### Films with (110) faces and their mean nearest-neighbour distance and minimum direct gap

The table lists mean nearest-neighbour distance and minimum direct gap for 16 films with (110) faces. All values were calculated with r2SCAN in the unnamed plane-wave code.

| crystal | crystal structure | film | mean nearest-neighbour distance (Å) | minimum direct gap (eV) |
|---|---|---|---|---|
| BaSe(110) | rock salt | 13.9 Å | 3.21 | 2.178 |
| MgSiP2(110) | I-42d | 12.2 Å | 2.29 | 1.414 |
| YScInN3(110) | I4mm | 9.4 Å | 2.25 | 1.199 |
| Sc4InN5(110) | I4/mmm | 9.1 Å | 2.20 | 1.249 |
| PaYO4(110) | I4_1/amd | 5.7 Å | 2.17 | 3.311 |
| NbN(110) | I4_1md | 5.1 Å | 2.12 | 0.398 |
| SnPbO3(110) | Cmcm | 12.4 Å | 2.10 | 2.190 |
| SiS2(110) | I-42d | 13.6 Å | 2.10 | 2.865 |
| ScN(110) | zinc blende | 8.6 Å | 2.05 | 2.105 |
| BAs(110) | zinc blende | 8.5 Å | 2.03 | 1.591 |
| MgO(110) | rock salt | 6.0 Å | 1.99 | 2.604 |
| ZrO2(110) | P2_1/c | 3.6 Å | 1.98 | 4.293 |
| SrGeF6(110) | Fm-3m | 5.9 Å | 1.86 | 6.437 |
| LiGe2N3(110) | Cmc2_1 | 9.6 Å | 1.83 | 2.958 |
| ZnMoO4(110) | P2/c | 7.2 Å | 1.80 | 2.945 |
| SiO2(110) | rutile | 12.0 Å | 1.72 | 4.871 |

- As a rule, the entries with a larger mean nearest-neighbour distance are those with a smaller minimum direct gap.
- BaSe(110) and NbN(110) go against this: BaSe(110) has the larger mean nearest-neighbour distance of the two (3.21 Å against 2.12 Å), yet its minimum direct gap is larger, 2.178 eV against 0.398 eV.
- Likewise, PaYO4(110) has a larger mean nearest-neighbour distance than BAs(110), 2.17 Å compared with 2.03 Å, while its minimum direct gap is larger, with 3.311 eV for PaYO4(110) and 1.591 eV for BAs(110).